Calculated quantities: change in volume per atom and substitution energy. Set: 11 point defects in crystals that contain silver. Method: PET-MAD-S 1.6. Program: UPET.

```
crystal     crystal structure                      defect  change in volume (%)  substitution energy (eV)
Zn8Ag5                  I-43m  Mg-doped, cell of 26 atoms                   0.9                    -0.330
Ag                        fcc  Au-doped, cell of 27 atoms                   0.0                    -0.216
Ag5Pb2O6                P-31m  Na-doped, cell of 26 atoms                   0.3                    -2.265
Li4ZnAg2Ge                R3m  Ga-doped, cell of 32 atoms                   0.1                     0.181
InAg3              Cu3Au type  Ge-doped, cell of 32 atoms                  -0.6                     0.757
InAg6Sn                P4/mmm  Al-doped, cell of 32 atoms                  -1.4                    -0.100
SrAg4BiSb                 R3m  Mg-doped, cell of 28 atoms                   0.6                    -0.766
Mg3Ag13                  P4mm  Cd-doped, cell of 32 atoms                   0.6                    -0.024
In2Ag3BiO6               C2/m  Ti-doped, cell of 36 atoms                  -1.4                    -4.077
AlAgTe2                  R-3m  Sb-doped, cell of 28 atoms                  -0.5                     0.972
LaAg2                    Imma  Cd-doped, cell of 24 atoms                   0.5                    -0.185
```

The 3 crystals that contain indium have a mean change in volume per atom of -1.1 %. The others have a mean of 0.3 %. In this set of crystals, substitution energy shows no clear dependence on change in volume per atom. All defects are treated as neutral, with energies given for exchange of atoms with the pure elements.